Table of crystals of space group Cmme with density and volume per atom

I computed density and volume per atom for 9 crystals of space group Cmme with PBEsol, using GPAW. The results are in the table. The mean atomic mass is not a calculated result. It follows from the formula.

| crystal | mean atomic mass (u) | density (g/cm³) | volume per atom (Å³) |
|---|---|---|---|
| Mg3AsP | 35.8 | 2.656 | 22.356 |
| KMnFeAs2 | 59.9 | 5.200 | 19.142 |
| CaAgO2 | 45.0 | 5.697 | 13.112 |
| Al2CuRu | 54.6 | 6.879 | 13.190 |
| CuAgO | 62.5 | 7.095 | 14.621 |
| MnFe2 | 55.5 | 8.473 | 10.885 |
| Zr2HfTiN4 | 58.1 | 8.674 | 11.123 |
| InAuO | 109.3 | 9.232 | 19.652 |
| WMoGe4 | 95.1 | 10.605 | 14.883 |

In this table the density does not follow the volume per atom in any clear way. The relation used: density equals mean atomic mass (u) divided by volume per atom (Å³), times 1.6605 for g/cm³. The volume per atom ranges from 10.885 Å³ for MnFe2 to 22.356 Å³ for Mg3AsP.